**Calculated minimum direct gaps of crystals that contain selenium**

The data cover 6 crystals that contain selenium. Their minimum direct gaps were computed in VASP at the r2SCAN+D4 level. These calculations start from structures relaxed with PBE+D3(BJ). The column with the mean atomic mass comes from the formula alone.

```
crystal,structure,mean atomic mass (u),minimum direct gap (eV)
Cd3SeS2,P-3m1,80.1,0.94
In3TeSeS,Cm,97.2,0.80
InSe,P-6m2,96.9,0.70
InBiTeSe2,R3m,121.9,0.69
In4TeSe2S,R3m,97.1,0.62
BiSbTe2Se,P2_1/m,133.0,0.49
```

As a rule, a higher mean atomic mass comes with a smaller minimum direct gap. The trend is clear but not strict. In3TeSeS and InSe go against this tendency. In3TeSeS has the higher mean atomic mass of the two (97.2 u against 96.9 u). Yet its minimum direct gap is larger (0.80 eV against 0.70 eV). The minimum direct gap ranges from 0.49 eV for BiSbTe2Se to 0.94 eV for Cd3SeS2. In3TeSeS and In4TeSe2S have nearly the same mean atomic mass, at 97.2 u and 97.1 u. Their values of the minimum direct gap differ clearly, at 0.80 eV and 0.62 eV.